The table lists the band gap and effective electron mass of 16 crystals that contain oxygen, as calculated with PBEsol in CP2K. The geometries used here come from a relaxation carried out beforehand with r2SCAN.

| crystal | structure | band gap (eV) | electron mass (mₑ) |
|---|---|---|---|
| Sr3Ta2O8 | R-3m | 3.97 | 0.415 |
| BaSrZrTiO6 | Pmmm | 2.20 | 0.560 |
| BaTi2SnO7 | Imma | 1.13 | 0.409 |
| Ba3AlPO7 | P6_3mc | 3.33 | 0.498 |
| ZrSn2Pb3O9 | Pmm2 | 1.52 | 0.372 |
| WMoSn2O10 | Pm | 1.19 | 1.992 |
| K2PO3F | Pnma | 4.62 | 0.535 |
| ZnSiO3 | Imm2 | 2.47 | 0.328 |
| TiAl2PbO6 | I-42m | 0.75 | 1.411 |
| KYHf2O6 | Amm2 | 3.91 | 0.970 |
| Y4S3O3 | P2/m | 0.75 | 0.357 |
| Mg2SiGeO6 | Cc | 3.60 | 0.426 |
| SiSn3O8 | P2/m | 1.27 | 0.207 |
| HfTiPb2O6 | Fm-3m | 2.21 | 0.765 |
| LaMgInO4 | I4mm | 1.40 | 0.254 |
| Li2TiTeO6 | R3 | 2.41 | 0.964 |

Knowing the band gap of a crystal in this table gives no clear indication of its effective electron mass. The effective electron mass is largest for WMoSn2O10, at 1.992 mₑ, and smallest for SiSn3O8, at 0.207 mₑ.